### Band gap and surface energy of films with (11-20) faces

For 16 films with (11-20) faces, band gap and surface energy were computed using PBE in VASP 6.6.1, and the results are collected below.

| crystal | crystal structure | film | band gap (eV) | surface energy (J/m²) |
|---|---|---|---|---|
| Cd4Te3Se(11-20) | R3m | 9.2 Å | 1.32 | 0.19 |
| FeNi(11-20) | R-3m | 7.5 Å | 0.00 | 2.20 |
| MoN(11-20) | WC type | 10.1 Å | 0.00 | 1.83 |
| K4ZnSeC(11-20) | R3m | 13.8 Å | 0.00 | 0.25 |
| TaWMo(11-20) | P3m1 | 11.3 Å | 0.00 | 2.89 |
| CdHg2Te2S(11-20) | P3m1 | 9.1 Å | 0.90 | 0.10 |
| Os(11-20) | hcp | 12.4 Å | 0.00 | 4.11 |
| CoAg(11-20) | WC type | 6.8 Å | 0.00 | 0.98 |
| HfTaC2(11-20) | R-3m | 9.7 Å | 0.00 | 3.47 |
| B2SbP(11-20) | P3m1 | 6.9 Å | 0.51 | 0.79 |
| Ru(11-20) | hcp | 4.1 Å | 0.00 | 3.13 |
| MoSiC2(11-20) | P3m1 | 6.2 Å | 0.00 | 1.86 |
| CsLuS2(11-20) | R-3m | 8.1 Å | 2.44 | 0.42 |
| LiYGa4(11-20) | P-6m2 | 8.7 Å | 0.00 | 1.05 |
| Ti(11-20) | hcp | 10.3 Å | 0.00 | 1.89 |
| BeSe(11-20) | wurtzite | 14.6 Å | 3.10 | 0.43 |

- Between CdHg2Te2S(11-20) (0.10 J/m²) and Os(11-20) (4.11 J/m²) lies the whole spread of surface energy in this table.
- The band gap mostly runs against the surface energy here, with some exceptions.
- Compare B2SbP(11-20) with K4ZnSeC(11-20). The surface energy of B2SbP(11-20) is 0.79 J/m², that of K4ZnSeC(11-20) 0.25 J/m², and yet the band gap of B2SbP(11-20) (0.51 eV) is larger than that of K4ZnSeC(11-20) (0.00 eV).
- Likewise for BeSe(11-20) against CdHg2Te2S(11-20): the surface energy of BeSe(11-20) is higher, 0.43 J/m² against 0.10 J/m², yet its band gap is larger, 3.10 eV against 0.90 eV.
- Averaged over the 3 crystals that contain selenium, the surface energy is 0.29 J/m², against 1.90 J/m² for the rest.